Listed below are 6 crystals of space group Pm, each with its bulk modulus, maximum zone-centre phonon frequency without LO shift and mean nearest-neighbour distance, all calculated with PBE as implemented in VASP.

| crystal | bulk modulus (GPa) | max. phonon at Γ, no LO shift (cm⁻¹) | mean nearest-neighbour distance (Å) |
|---|---|---|---|
| Ga4SbAsP2 | 61.29 | 335.1 | 2.435 |
| Mg2ZnCdS4 | 57.78 | 346.6 | 2.424 |
| Al2AsP | 74.66 | 420.5 | 2.409 |
| GaIn3As3N | 61.36 | 458.3 | 2.350 |
| Al2Ga2P3N | 86.94 | 556.6 | 2.169 |
| TaSbO5 | 177.33 | 859.0 | 1.938 |

Ga4SbAsP2 stands at the upper end of the range, with a mean nearest-neighbour distance of 2.435 Å, and TaSbO5 at the lower end, with 1.938 Å. Sorting the table by maximum zone-centre phonon frequency without LO shift yields the sequence obtained by sorting by mean nearest-neighbour distance, read backwards.